## A comparison of Poisson's ratio, shear modulus, longitudinal speed of sound and mean nearest-neighbour distance for crystals that contain arsenic

This table gives calculated values of the Poisson's ratio, shear modulus, longitudinal speed of sound and mean nearest-neighbour distance for 8 crystals that contain arsenic, with every calculation done in MACE at the MACE-MPA-0 level.

\begin{tabular}{lrrrr}
\hline
crystal & Poisson's ratio & shear modulus (GPa) & longitudinal speed of sound (km/s) & mean nearest-neighbour distance (Å) \\
\hline
Y2TaAsO8 (Cm) & 0.292 & 69.99 & 6.2 & 1.96 \\
MoAsP (Cmc2\_1) & 0.249 & 91.66 & 6.2 & 2.34 \\
CsCa4AsO3 (P-6m2) & 0.313 & 15.10 & 4.3 & 2.42 \\
Al3In2As3P2 (R3m) & 0.318 & 30.11 & 5.3 & 2.45 \\
AlGa5In2As8 (Cm) & 0.302 & 27.34 & 4.4 & 2.50 \\
Al4SbAs3 (P-43m) & 0.311 & 30.45 & 5.4 & 2.51 \\
GaInAs2 (P4/mmm) & 0.306 & 29.78 & 4.1 & 2.77 \\
Sb3As5Te6 (Pm) & 0.292 & 16.85 & 3.0 & 2.84 \\
\hline
\end{tabular}

- The mean nearest-neighbour distance ranges from 1.96 Å for Y2TaAsO8, which has the smallest mean nearest-neighbour distance, up to 2.84 Å for Sb3As5Te6, which has the largest mean nearest-neighbour distance.
- The longitudinal speed of sound and the mean nearest-neighbour distance appear to be inversely linked, since a higher longitudinal speed of sound generally comes with a smaller mean nearest-neighbour distance in this set.
- When Al4SbAs3 and CsCa4AsO3 are compared, the tendency is reversed: Al4SbAs3 has the higher longitudinal speed of sound, 5.4 km/s against 4.3 km/s, yet its mean nearest-neighbour distance is larger, 2.51 Å against 2.42 Å.